For 6 crystals that contain silver, the table gives the band gap, shear modulus and longitudinal speed of sound. The calculations used AM05 as implemented in VASP.

| crystal | band gap (eV) | shear modulus (GPa) | longitudinal speed of sound (km/s) |
|---|---|---|---|
| Ca3Ag3AsP2 (P-62m) | 0.0 | 45.99 | 5.0 |
| KAg2Sb (Heusler) | 0.0 | 9.74 | 2.9 |
| AlAgTe2 (P3m1) | 0.0 | 17.45 | 3.6 |
| LiAgF2 (P3m1) | 1.7 | 12.57 | 3.7 |
| Cs2YAgI6 (Fm-3m) | 2.4 | 6.27 | 2.4 |
| Cs2YAgCl6 (Fm-3m) | 3.7 | 7.67 | 3.1 |

Crystals with a larger band gap mostly have a lower shear modulus. LiAgF2 and KAg2Sb go against this tendency. The band gap of LiAgF2 is larger (1.7 eV against 0.0 eV), yet its shear modulus is higher (12.57 GPa against 9.74 GPa).